Let's look at 16 selenium vacancies. We use the unnamed code with PBE+D3(BJ) to calculate their defect formation energy, maximum gap near the Fermi level and maximum shift of a host atom, and the table sums them up.

| crystal | crystal structure | defect | defect formation energy (eV) | max. gap near the Fermi level (eV) | max. shift of a host atom (Å) |
|---|---|---|---|---|---|
| HfSeS | P3m1 | Se vacancy, +1.5% biaxial strain in the (0001) plane, cell of 26 atoms | 3.5 | 1.015 | 0.320 |
| SiSe2 | Ibam | Se vacancy, cell of 47 atoms | 1.5 | 1.497 | 0.359 |
| In8Se5S3 | Pm | Se vacancy (site 1 of 5), cell of 31 atoms | 2.3 | 0.470 | 0.299 |
| ZrSe2 | CdI2 type | Se vacancy, cell of 23 atoms | 0.9 | 0.669 | 0.356 |
| In6Se5S | Cm | Se vacancy (site 3 of 5), cell of 35 atoms | 2.2 | 0.475 | 0.363 |
| Bi4Te3Se3 | Pm | Se vacancy (site 6 of 6), cell of 39 atoms | 1.7 | 0.284 | 0.318 |
| InSe | R3m | Se vacancy (site 1 of 2), cell of 27 atoms | 2.2 | 0.603 | 0.377 |
| Sb2SeSI2 | P2_1/m | Se vacancy, cell of 23 atoms | 1.5 | 1.290 | 0.549 |
| Mo4Se5S3 | Cm | Se vacancy (site 5 of 5), cell of 23 atoms | 3.1 | 0.207 | 0.067 |
| Ga2In2Se3S | P3m1 | Se vacancy (site 1 of 3), +1% biaxial strain in the (0001) plane, cell of 31 atoms | 2.0 | 0.499 | 0.279 |
| Ga3InSe4 | P3m1 | Se vacancy (site 4 of 4), cell of 31 atoms | 1.9 | 0.471 | 0.276 |
| Ga3InSe2S2 | P3m1 | Se vacancy (site 2 of 2), cell of 31 atoms | 2.9 | 0.413 | 0.216 |
| PtSnSe2S2 | Pm | Se vacancy (next to 1 Pt and 2 Sn), cell of 23 atoms | 1.4 | 0.529 | 0.821 |
| Sb2Se3 | Pnma | Se vacancy (2-fold site), cell of 39 atoms | 1.2 | 0.377 | 0.220 |
| W2SeS3 | P3m1 | Se vacancy, cell of 23 atoms | 2.8 | 0.443 | 0.081 |
| GaInSeS | P3m1 | Se vacancy (next to 3 Ga), cell of 31 atoms | 2.9 | 0.246 | 0.171 |

When the maximum shift of a host atom goes up, the maximum gap near the Fermi level mostly goes up with it. The Se vacancy in PtSnSe2S2 breaks this: its maximum shift of a host atom is 0.821 Å against 0.359 Å for the Se vacancy in SiSe2, so it has the larger maximum shift of a host atom, yet its maximum gap near the Fermi level of 0.529 eV is smaller than the 1.497 eV of the Se vacancy in SiSe2. The maximum shift of a host atom doesn't separate the Se vacancy in SiSe2 from the Se vacancy in In6Se5S (0.359 Å against 0.363 Å), but the maximum gap near the Fermi level does: 1.497 eV against 0.475 eV. Of all these crystals, the Se vacancy in Mo4Se5S3 shows the smallest maximum gap near the Fermi level at 0.207 eV, while the Se vacancy in SiSe2 reaches 1.497 eV, the largest maximum gap near the Fermi level here.

We treat all defects as neutral, and we take their energies for atoms exchanged with the pure elements.